## Crystals of space group I4/mmm compared by elastic constant C11 and volume per atom

Given: the elastic constant C11 and volume per atom of 17 crystals of space group I4/mmm, as calculated with MACE-MPA-0 in MACE 0.3.16. The formula alone fixes the mean atomic mass, so it is not a result of the calculations.

```
crystal   C11 (GPa)  mean atomic mass (u)  volume per atom (Å³)
Al2SeO2      210.66                    33                12.452
VSi2         271.59                    36                12.675
Al3Mo        225.91                    44                14.553
Al2Ru        273.20                    52                13.785
Mn2FeCo2     295.18                    57                10.853
LaCu2PS2      91.13                    60                22.873
Co2Cu2Ru     287.95                    69                12.040
HfTa2O6      394.38                    71                10.586
Sb2SeO2      134.38                    71                17.488
Ni2Pd        306.18                    75                12.522
NiRh2        419.76                    88                13.272
AlPd8        236.45                    98                15.203
HfW2N3       500.23                    98                11.080
TiTaGe       170.02                   100                17.310
RbFe2Bi2      39.65                   123                25.582
Ta2Ag3       224.55                   137                17.630
TaNb2W2      423.27                   147                17.318
```

The elastic constant C11 ranges from 39.65 GPa for RbFe2Bi2 to 500.23 GPa for HfW2N3. As a tendency, the volume per atom is smaller where the elastic constant C11 is higher. The tendency does not hold for TaNb2W2 against Al2SeO2. With an elastic constant C11 of 423.27 GPa against 210.66 GPa, TaNb2W2 still has a volume per atom of 17.318 Å³, which is larger than the 12.452 Å³ of Al2SeO2.